Calculations with PBE in GPAW 26.7.0 give the formation energy and degree of spin polarisation near the Fermi level of 10 crystals of three elements, collected in the table below.

```json
[
  {"crystal": "TiNbO4 (Imm2)", "formation energy (eV/atom)": -2.748, "degree of spin polarisation (%)": 54},
  {"crystal": "RuBiO3 (R3m)", "formation energy (eV/atom)": -0.807, "degree of spin polarisation (%)": 42},
  {"crystal": "ScHfCo2 (Heusler)", "formation energy (eV/atom)": -0.405, "degree of spin polarisation (%)": 53},
  {"crystal": "MnCrSe2 (Imm2)", "formation energy (eV/atom)": -0.311, "degree of spin polarisation (%)": 29},
  {"crystal": "TiNbAl4 (F222)", "formation energy (eV/atom)": -0.167, "degree of spin polarisation (%)": 11},
  {"crystal": "Mn4Ni5Pt (P4/mmm)", "formation energy (eV/atom)": -0.039, "degree of spin polarisation (%)": 2},
  {"crystal": "MnFe6Co (P4/mmm)", "formation energy (eV/atom)": 0.015, "degree of spin polarisation (%)": 27},
  {"crystal": "Co6RuW (P-6m2)", "formation energy (eV/atom)": 0.027, "degree of spin polarisation (%)": 16},
  {"crystal": "Mn2FeSn (Heusler)", "formation energy (eV/atom)": 0.133, "degree of spin polarisation (%)": 19},
  {"crystal": "TaCoMo (P3m1)", "formation energy (eV/atom)": 0.156, "degree of spin polarisation (%)": 4}
]
```

TiNbO4 tops the list for degree of spin polarisation near the Fermi level with 54 %, while Mn4Ni5Pt comes last with 2 %. As a rule, the formation energy falls as the degree of spin polarisation near the Fermi level rises in this table.

The tendency has exceptions, among them Mn2FeSn and Mn4Ni5Pt. Although the degree of spin polarisation near the Fermi level of Mn2FeSn is higher, at 19 % against 2 %, its formation energy is higher: 0.133 eV/atom against −0.039 eV/atom. In degree of spin polarisation near the Fermi level, TiNbO4 and ScHfCo2 hardly differ (54 % and 53 %), yet the formation energy of TiNbO4 is −2.748 eV/atom while that of ScHfCo2 is −0.405 eV/atom.